Calculated maximum shift of a host atom and density of states near the Fermi level for nitrogen interstitials

The table below covers 10 nitrogen interstitials. Its columns give the maximum shift of a host atom and density of states near the Fermi level. None of these values was measured. They come from PBEsol calculations in the unnamed plane-wave code.

| crystal | crystal structure | defect | max. shift of a host atom (Å) | DOS within 0.4 eV of the Fermi level (states/eV per atom) |
|---|---|---|---|---|
| Th3Al2 | P4/mbm | N interstitial, cell of 31 atoms | 0.35 | 1.015 |
| ScNi2 | cubic Laves | N interstitial, cell of 25 atoms | 0.50 | 0.691 |
| NbVC2 | R-3m | N interstitial, cell of 29 atoms | 1.52 | 0.433 |
| Al | fcc | N interstitial, cell of 37 atoms | 0.12 | 0.402 |
| Al7Ni | C2/m | N interstitial, cell of 33 atoms | 0.16 | 0.398 |
| In4Te3 | R-3m | N interstitial, cell of 29 atoms | 0.81 | 0.397 |
| CuAu5Sn6 | R-3 | N interstitial, cell of 25 atoms | 0.39 | 0.366 |
| TiAl6Mo | C2/m | N interstitial, cell of 25 atoms | 0.10 | 0.365 |
| Zr3HfTi2N6 | Cm | N interstitial, cell of 37 atoms | 0.67 | 0.346 |
| TaN | WC type | N interstitial, cell of 37 atoms | 0.68 | 0.135 |

- The maximum shift of a host atom spans a range from 0.10 Å for the N interstitial in TiAl6Mo to 1.52 Å for the N interstitial in NbVC2.
- Knowing the maximum shift of a host atom of a crystal in this table does not tell you much about its density of states near the Fermi level.
- Among the crystals that contain aluminium, 4 in all, the mean maximum shift of a host atom is 0.18 Å. Among the others it is 0.76 Å.